Data for crystals that contain aluminium: c-axis lattice thermal conductivity at 300 K and formation energy

I used UPET with PET-MAD-S 1.6 to calculate the c-axis lattice thermal conductivity at 300 K and formation energy of 6 crystals that contain aluminium. The table collects the results. The mean atomic mass is listed for reference and follows from the formula alone.

\begin{tabular}{lrrr}
\hline
crystal & mean atomic mass (u) & c-axis lattice thermal conductivity at 300 K (W/(m K)) & formation energy (eV/atom) \\
\hline
Al2BAsP2 (P3m1) & 34 & 51.51 & -0.40 \\
YAl2GaN4 (P-42m) & 34 & 40.92 & -1.23 \\
Al4GaSb5 (I-4) & 79 & 31.18 & -0.26 \\
GaAlAs2 (P3m1) & 62 & 22.30 & -0.52 \\
ScAlInN3 (P3m1) & 38 & 9.78 & -1.12 \\
AlGa2InSb4 (P3m1) & 96 & 9.75 & -0.22 \\
\hline
\end{tabular}

As a rule, the formation energy and the mean atomic mass rise together in this table, though not in every case. The tendency does not hold for Al2BAsP2 and ScAlInN3. The formation energy of Al2BAsP2 is higher (-0.40 eV/atom against -1.12 eV/atom), but its mean atomic mass (34 u) is lower than that of ScAlInN3 (38 u). In this table the highest formation energy belongs to AlGa2InSb4, with -0.22 eV/atom, and the lowest formation energy to YAl2GaN4, with -1.23 eV/atom.